### Calculated density of states near the Fermi level and mean nearest-neighbour distance of crystals that contain arsenic

The density of states near the Fermi level and mean nearest-neighbour distance given here for 10 crystals that contain arsenic are calculated values, obtained with rSCAN in VASP.

```
crystal   structure  DOS within 0.2 eV of the Fermi level (states/eV per atom)  mean nearest-neighbour distance (Å)
AlBSbAs        P3m1                                                        0.2                               2.3317
CaPd2As2     I4/mmm                                                        0.4                               2.6473
SrPd2As2     I4/mmm                                                        0.4                               2.7115
W2As3          C2/m                                                        0.3                               2.5132
ZrAs      rock salt                                                        0.5                               2.7267
Mo2As3         C2/m                                                        0.4                               2.5082
BaNi2As2     I4/mmm                                                        0.7                               2.5572
GaAs      rock salt                                                        0.5                               2.6638
YAs       rock salt                                                        0.1                               2.9093
Ga2SbAs3       P3m1                                                        0.3                               2.5025
```

With 0.7 states/eV per atom, the density of states near the Fermi level of BaNi2As2 is the highest in the table. That of YAs, 0.1 states/eV per atom, is the lowest. Within this set, the mean nearest-neighbour distance gives no clear indication of the density of states near the Fermi level.